**Oxygen vacancies compared by outward shift of the neighbours, maximum gap near the Fermi level and maximum shift of a host atom**

For 17 oxygen vacancies, the table gives outward shift of the neighbours, maximum gap near the Fermi level and maximum shift of a host atom as calculated with PBE in VASP.

| crystal | crystal structure | defect | mean outward shift of neighbours (Å) | max. gap near the Fermi level (eV) | max. shift of a host atom (Å) |
|---|---|---|---|---|---|
| ScAlGa2O6 | R3 | O vacancy (site 1 of 2), cell of 39 atoms | -0.064 | 2.6 | 0.6 |
| Sr2Li2Mg2O5 | P-3m1 | O vacancy (next to 6 Sr), cell of 32 atoms | 0.041 | 2.3 | 0.0 |
| Mg3Zn2O5 | C2/m | O vacancy (next to 3 Mg and 3 Zn), cell of 29 atoms | -0.057 | 2.3 | 0.3 |
| LaScNb2O8 | I-4 | O vacancy (site 2 of 2), cell of 23 atoms | -0.100 | 2.3 | 0.2 |
| La3NbO7 | Cmcm | O vacancy (next to 2 Nb), cell of 43 atoms | -0.026 | 2.2 | 0.2 |
| Ga2O3 | C2/m | O vacancy (site 1 of 3), cell of 29 atoms | -0.089 | 2.1 | 0.2 |
| SrTiO3 | P4mm | O vacancy (4-fold site), cell of 39 atoms | 0.180 | 2.1 | 0.2 |
| Na2NbSbO6 | R3 | O vacancy (3-fold site), cell of 39 atoms | 0.115 | 1.8 | 0.5 |
| MgZn5O6 | Cm | O vacancy (site 3 of 6), cell of 35 atoms | -0.187 | 1.8 | 0.2 |
| TaNbO5 | P2_1/m | O vacancy (site 4 of 4), cell of 27 atoms | 0.394 | 1.8 | 0.4 |
| Hf2VAlO8 | I-4 | O vacancy (next to 1 Al), cell of 23 atoms | 0.687 | 1.6 | 0.7 |
| ZnO | wurtzite | O vacancy, cell of 35 atoms | -0.185 | 1.6 | 0.2 |
| Hf4Si2GeSnO16 | P-4m2 | O vacancy (site 1 of 4), cell of 23 atoms | -0.241 | 1.5 | 0.2 |
| ZnSnO3 | R32 | O vacancy (site 2 of 2), cell of 39 atoms | 0.018 | 1.4 | 0.2 |
| TiSnPb2O6 | Amm2 | O vacancy (next to 2 Ti), cell of 29 atoms | 0.155 | 1.2 | 0.3 |
| MgZnRh4O8 | F-43m | O vacancy (next to 3 Rh and 1 Zn), cell of 27 atoms | -0.178 | 0.7 | 0.4 |
| TiGeO4 | Cmmm | O vacancy (next to 2 Ge and 1 Ti), cell of 23 atoms | 0.044 | 0.4 | 0.3 |

The maximum gap near the Fermi level does not follow the maximum shift of a host atom in any clear way across these crystals. At the top of the range, the O vacancy in ScAlGa2O6 reaches a maximum gap near the Fermi level of 2.6 eV. At the bottom stands the O vacancy in TiGeO4 with 0.4 eV. On average, the maximum gap near the Fermi level is 1.2 eV for the 3 crystals that contain titanium and 1.9 eV for the others.